### Worked example: density of states near the Fermi level, Fermi velocity, band gap and volume per atom of crystals that contain zinc

A table of 7 crystals that contain zinc is given below, with the density of states near the Fermi level, Fermi velocity, band gap and volume per atom of each. These quantities were computed with LAK, and VASP was used for the calculations.

| crystal | structure | DOS within 0.2 eV of the Fermi level (states/eV per atom) | mean Fermi velocity (×10⁵ m/s) | band gap (eV) | volume per atom (Å³) |
|---|---|---|---|---|---|
| ZnPt3 | Cu3Au type | 0.896 | 4.417 | 0.0 | 15.43 |
| TiZn3 | Cu3Au type | 0.743 | 3.866 | 0.0 | 15.22 |
| TiZnNi2 | Heusler | 0.732 | 3.726 | 0.0 | 12.92 |
| ZnAl3 | Cu3Au type | 0.337 | 15.311 | 0.0 | 15.85 |
| ZnAl | R-3m | 0.281 | 15.646 | 0.0 | 15.69 |
| LiMg2Zn | Heusler | 0.242 | 11.594 | 0.0 | 18.13 |
| ZnAuAs | half-Heusler | 0.224 | 7.764 | 0.0 | 20.46 |

The volume per atom ranges from 12.92 Å³ for TiZnNi2 to 20.46 Å³ for ZnAuAs. As a rule, crystals with a higher density of states near the Fermi level are seen to have a smaller volume per atom, although there are exceptions. An exception to this tendency is formed by ZnPt3 and TiZnNi2. The density of states near the Fermi level of ZnPt3 is higher (0.896 states/eV per atom against 0.732 states/eV per atom), yet its volume per atom (15.43 Å³) is larger than that of TiZnNi2 (12.92 Å³).